This table collects calculated values of longitudinal speed of sound, minimum direct gap, Poisson's ratio and Young's modulus for 12 crystals that contain cadmium. The calculations used PBEsol as implemented in VASP.

| crystal | structure | longitudinal speed of sound (km/s) | minimum direct gap (eV) | Poisson's ratio | Young's modulus (GPa) |
|---|---|---|---|---|---|
| Cd3HgS4 | P-43m | 3.901 | 0.584 | 0.374 | 46.5 |
| CdPb3S4 | R-3m | 3.692 | 0.506 | 0.320 | 70.7 |
| CsCdP | P4/nmm | 2.895 | 0.407 | 0.213 | 39.5 |
| Be3CdTe4 | P-43m | 4.128 | 1.807 | 0.280 | 72.0 |
| MgCdHgS3 | P3m1 | 4.078 | 0.694 | 0.370 | 46.4 |
| Mg2BeCdS4 | Cm | 5.597 | 2.463 | 0.347 | 58.9 |
| BeCdSeS | R3m | 4.699 | 1.859 | 0.319 | 72.3 |
| CdTe | R3m | 3.212 | 0.670 | 0.349 | 37.6 |
| NaCdSb | P4/nmm | 2.989 | 0.147 | 0.320 | 33.1 |
| ZnCd2Hg2S5 | Imm2 | 3.879 | 0.407 | 0.365 | 51.6 |
| CdGeN2 | R-3m | 6.098 | 0.950 | 0.308 | 217.7 |
| ZnCdF4 | Cmmm | 5.092 | 2.849 | 0.378 | 73.4 |

Crystals with a larger minimum direct gap tend to have a higher longitudinal speed of sound as well. One exception is BeCdSeS. Its minimum direct gap of 1.859 eV exceeds the 0.950 eV of CdGeN2, but its longitudinal speed of sound (4.699 km/s) is lower than that of CdGeN2 (6.098 km/s). Of all crystals in the table, CdGeN2 has the highest longitudinal speed of sound, at 6.098 km/s. The lowest longitudinal speed of sound belongs to CsCdP, at 2.895 km/s.

Calculations of this kind do not show whether all of these crystals can be made. Some of them exist only on paper.